# Results for crystals that contain strontium: minimum direct gaps

Runs in FLEUR MaX-R8.1 with LDA gave the minimum direct gaps of the 14 crystals that contain strontium listed in the table. Structures used here came from an earlier relaxation with PBEsol. Mean atomic mass was not a result of the runs. It was worked out from each formula.

```
crystal             minimum direct gap (eV)  mean atomic mass (u)
Sr2AsI (R-3m)                         1.439                    94
SrPbO2 (P4/mmm)                       0.176                    82
SrBi2O6 (P-31m)                       1.490                    67
Sr2TaBiO6 (R-3)                       2.323                    66
SrPbF4 (P4/mmm)                       4.728                    62
SrLaInO4 (I4mm)                       3.615                    58
SrMg2As2 (P-3m1)                      1.441                    57
Sr2ZrPbO6 (P4/mmm)                    1.248                    57
Sr2HfSnO6 (I4/m)                      4.132                    57
SrLaGaO4 (I4mm)                       3.459                    51
SrZrO3 (Cmcm)                         3.541                    45
Sr2TiSnO6 (I4/m)                      3.026                    44
SrLiP (P-62m)                         1.170                    42
SrH2 (Pnma)                           3.567                    30
```

The minimum direct gap ranged from 0.176 eV for SrPbO2 up to 4.728 eV for SrPbF4. No clear relation between the mean atomic mass and the minimum direct gap was seen in this table. SrLaInO4 and SrMg2As2 had nearly the same mean atomic mass (58 u and 57 u) but clearly different values of minimum direct gap (3.615 eV and 1.441 eV).